### Calculated electron affinity, ionisation energy and minimum direct gap of films with (0001) faces that contain tin

The electron affinity, ionisation energy and minimum direct gap were calculated for 6 films with (0001) faces that contain tin. The method is LDA. The program is VASP 6.6.1.

\begin{tabular}{lrrrrr}
\hline
crystal & crystal structure & film & electron affinity (eV) & ionisation energy (eV) & minimum direct gap (eV) \\
\hline
MgSnO3(0001) & R-3 & 18.6 Å & 3.29 & 6.303 & 3.118 \\
MgCd2Sn3O9(0001) & – & 15 Å, Mg at the surface & 4.71 & 6.404 & 1.728 \\
SrCd2Sn3O9(0001) & – & 15 Å, Sr at the surface & 1.77 & 3.476 & 1.706 \\
ZnCd2Sn3O9(0001) & – & 15 Å, Zn at the surface & 5.69 & 7.278 & 1.618 \\
CdSnO3(0001) & – & 15 Å, Cd at the surface & 5.11 & 6.652 & 1.541 \\
SiSn(0001) & R-3m & 6.9 Å, H-capped & 4.11 & 4.804 & 0.698 \\
\hline
\end{tabular}

The electron affinity and the ionisation energy tend to rise together. A larger electron affinity mostly goes with a higher ionisation energy. One exception is SiSn(0001). It has a larger electron affinity than MgSnO3(0001) (4.11 eV against 3.29 eV), but a lower ionisation energy (4.804 eV against 6.303 eV). The electron affinity ranges from 1.77 eV for SrCd2Sn3O9(0001) to 5.69 eV for ZnCd2Sn3O9(0001).